The longitudinal speed of sound, bulk modulus and density in this table belong to 12 crystals that contain cadmium and result from calculations with SevenNet-l3i5 in SevenNet 0.13.0. Unlike the other columns, the mean atomic mass comes from the chemical formula, not from a calculation.

```
crystal          structure  longitudinal speed of sound (km/s)  bulk modulus (GPa)  density (g/cm³)  mean atomic mass (u)
CdSiN2                P3m1                                 6.1              138.15            5.670                    42
CdCS3                 R-3c                                 4.1               47.21            3.478                    44
CdP4                P2_1/c                                 4.6               56.50            3.734                    47
CdSnO3                C2/m                                 4.5               97.62            6.483                    56
CdPbF4              P4/mmm                                 3.9               75.97            6.918                    66
CdSnP2               P-4m2                                 4.3               52.68            4.633                    73
CdSiSbAs        I2_12_12_1                                 3.6               45.41            5.005                    84
CdSe           zinc blende                                 3.4               44.59            5.308                    96
ZnCdHgSe3             Imm2                                 3.4               47.49            6.072                   103
Cd2TeSe              P-4m2                                 3.1               37.06            5.418                   108
ZnCd4HgTe3Se3           Cm                                 3.1               38.31            5.756                   111
CdTe           zinc blende                                 3.1               35.67            5.480                   120
```

If you average the longitudinal speed of sound over the 3 crystals that contain tellurium, you get 3.1 km/s. For the remaining crystals you get 4.2 km/s. The mean atomic mass and the longitudinal speed of sound mostly move in opposite directions: where the mean atomic mass is higher, the longitudinal speed of sound is usually lower. CdSnO3 and CdCS3 go against the tendency. The mean atomic mass of CdSnO3 is higher (56 u, compared with 44 u), and still its longitudinal speed of sound is higher: 4.5 km/s compared with 4.1 km/s.